### Crystals that contain titanium: minimum direct gap, volume per atom and density

Let's look at 12 crystals that contain titanium. We use the unnamed code with PBEsol to calculate their minimum direct gap, volume per atom and density, and the table sums them up. One column is not a calculated result: the mean atomic mass, which we read off the formula.

```
crystal              minimum direct gap (eV)  volume per atom (Å³)  density (g/cm³)  mean atomic mass (u)
HfTiCo2Sb2 (R3m)                       1.128                17.206             9.45                 97.96
Ti4PdPt3Ge4 (P-43m)                    0.874                17.212             9.44                 97.80
ZrTi2Pb3O9 (P4/mmm)                    1.610                12.809             8.23                 63.50
ZrHf2TiO8 (I-4)                        3.594                10.821             7.98                 52.01
ZrHfTi2Se8 (Pm)                        0.163                21.096             6.54                 83.10
Sr2TiSnO6 (Fm-3m)                      3.216                12.564             5.79                 43.78
TiZnO3 (R-3)                           3.093                10.220             5.24                 32.25
SrSc2TiO6 (P4/mmm)                     0.256                12.332             4.33                 32.14
Ca2TiSiO6 (Fm-3m)                      2.499                10.136             4.13                 25.21
CaTiO3 (P4mm)                          2.865                11.654             3.87                 27.19
TiSi3C4 (P3m1)                         1.065                10.959             3.41                 22.52
CaTiF6 (Fm-3m)                         4.888                17.396             2.41                 25.24
```

If we compare any two crystals, the one with the higher density most often has the higher mean atomic mass as well. Not every pair follows it. ZrTi2Pb3O9 has a density of 8.23 g/cm³ and ZrHfTi2Se8 one of 6.54 g/cm³, but the mean atomic mass of ZrTi2Pb3O9 is 63.50 u, which is lower than the 83.10 u of ZrHfTi2Se8. The volume per atom settles it: 21.096 Å³ for ZrHfTi2Se8 and 12.809 Å³ for ZrTi2Pb3O9. Density divides the mean atomic mass by that volume, so even with heavier atoms, ZrHfTi2Se8 ends up the less dense of the two. Group the 3 crystals that contain calcium together, and their mean density comes to 3.47 g/cm³. The rest come to 6.71 g/cm³.